For 7 crystals that contain nickel, formation energy, maximum zone-centre phonon frequency without LO shift and volume per atom were calculated with PBEsol in GPAW 26.7.0 and are given in the table. Mean atomic masses were taken from the formulas and were not a result of the calculations.

\begin{tabular}{lrrrrr}
\hline
crystal & structure & formation energy (eV/atom) & max. phonon at Γ, no LO shift (cm⁻¹) & volume per atom (Å³) & mean atomic mass (u) \\
\hline
NiTe & NiAs type & -0.2385 & 219.53 & 17.6 & 93 \\
NiRuSi4 & P4/mmm & -0.4182 & 393.66 & 13.9 & 45 \\
InNi2Ge & Heusler & -0.1003 & 191.30 & 13.7 & 76 \\
Al2GaNi2 & P3m1 & -0.5740 & 373.83 & 13.5 & 48 \\
NiPt & P4/mmm & -0.0792 & 259.17 & 12.8 & 127 \\
Al4CoNi2Ir & Pmmm & -0.6981 & 437.31 & 12.1 & 60 \\
AlGaNi2 & Heusler & -0.5454 & 311.71 & 11.9 & 54 \\
\hline
\end{tabular}

On the whole, a higher formation energy went with a lower maximum zone-centre phonon frequency without LO shift in this table. The comparison of NiRuSi4 with Al2GaNi2 ran the other way. With -0.4182 eV/atom against -0.5740 eV/atom, NiRuSi4 had the higher formation energy, yet its maximum zone-centre phonon frequency without LO shift of 393.66 cm⁻¹ was higher than the 373.83 cm⁻¹ of Al2GaNi2. At the top of the range in maximum zone-centre phonon frequency without LO shift stood Al4CoNi2Ir with 437.31 cm⁻¹, and at the bottom InNi2Ge with 191.30 cm⁻¹. Averaged over the 3 crystals that contain aluminium, the maximum zone-centre phonon frequency without LO shift was 374.28 cm⁻¹. For the rest it was 265.92 cm⁻¹.